**Effective electron mass and Poisson's ratio in a set of crystals that contain selenium**

The table below lists the effective electron mass and Poisson's ratio of 10 crystals that contain selenium, and every value in it was calculated with LDA in SIESTA 5.4.2.

| crystal | electron mass (mₑ) | Poisson's ratio |
|---|---|---|
| Cd4TeSeS2 (I-42m) | 0.07 | 0.381 |
| ZnCd3Se4 (Cm) | 0.06 | 0.374 |
| BeCd2Se3 (P3m1) | 0.10 | 0.369 |
| Cd3Te2Se (Imm2) | 0.05 | 0.365 |
| MgZnSe2 (Pmc2_1) | 0.14 | 0.355 |
| In2SeS (P-6m2) | 0.07 | 0.284 |
| In2SeS (P-3m1) | 0.08 | 0.282 |
| GaSe (P6_3/mmc) | 0.09 | 0.254 |
| CaMg3Se4 (Pm-3m) | 0.27 | 0.225 |
| SiSeS (P3m1) | 0.30 | 0.215 |

The effective electron mass and the Poisson's ratio generally move in opposite directions here: where the effective electron mass is larger, the Poisson's ratio is usually lower. An exception can be found in BeCd2Se3 and In2SeS (P-6m2). With 0.10 mₑ, BeCd2Se3 has a larger effective electron mass than In2SeS (P-6m2) with 0.07 mₑ, yet its Poisson's ratio (0.369) is higher than the Poisson's ratio of In2SeS (P-6m2) (0.284). If we sort the table by Poisson's ratio, Cd4TeSeS2 comes out on top with 0.381, and SiSeS sits at the bottom with 0.215.